The Poisson's ratio and elastic constant C13 of crystals of space group R3m

The Poisson's ratio and elastic constant C13 of 13 crystals of space group R3m are shown below. They were computed with VASP at the PBEsol level.

```
crystal      Poisson's ratio  C13 (GPa)
ScAlO3                 0.296        149
Si3GeSn2N8             0.232         99
InBAs2                 0.301         51
AlBAs2                 0.230         44
GaBAs2                 0.216         42
CuAuI2                 0.401         39
MgHg3Se2S2             0.373         39
Ga3AlAs4               0.250         34
In5As3P2               0.294         34
Ga2In2SbAs3            0.281         31
GePbTeSe               0.240         30
Al4GaSb5               0.269         29
NaSbTeSe               0.264         22
```

The lowest Poisson's ratio is found for GaBAs2, with 0.216. The highest is found for CuAuI2, with 0.401. No clear link between the elastic constant C13 and the Poisson's ratio appears in these data. The series AlBAs2 0.230, GaBAs2 0.216, InBAs2 0.301 shows no steady trend in the Poisson's ratio.